Crystals that contain phosphorus: calculated mean nearest-neighbour distance, shear modulus and longitudinal speed of sound

In the table, calculated values of the mean nearest-neighbour distance, shear modulus and longitudinal speed of sound are given for 10 crystals that contain phosphorus. The calculations were performed with VASP at the r2SCAN level.

```
crystal             mean nearest-neighbour distance (Å)  shear modulus (GPa)  longitudinal speed of sound (km/s)
MoP (NiAs type)                                  2.4575                157.9                                 7.7
Al3P2N (I-4m2)                                   2.1640                 63.7                                 8.7
CdGeP2 (I-42d)                                   2.3934                 39.2                                 5.3
Mo3P2C (R32)                                     2.3502                144.3                                 7.7
In2AsP (P4/mmm)                                  2.7923                 38.1                                 4.5
In3AgP2Te2 (P-4m2)                               2.6534                 20.9                                 3.9
MgGeP2 (I-42d)                                   2.3823                 35.7                                 6.3
In2AsP (Pmn2_1)                                  2.5782                 31.8                                 4.5
Ga2InAs2P (Imm2)                                 2.4228                 42.7                                 5.0
AlP (zinc blende)                                2.3696                 52.0                                 8.3
```

The longitudinal speed of sound and the mean nearest-neighbour distance are found to change in opposite directions in most cases. Not every pair fits. For MoP the longitudinal speed of sound is 7.7 km/s and the mean nearest-neighbour distance is 2.4575 Å. For CdGeP2 they are 5.3 km/s and 2.3934 Å. The mean nearest-neighbour distance of MoP is larger, although its longitudinal speed of sound is higher. Among the crystals listed, the mean nearest-neighbour distance is largest for In2AsP (P4/mmm), at 2.7923 Å, and smallest for Al3P2N, at 2.1640 Å.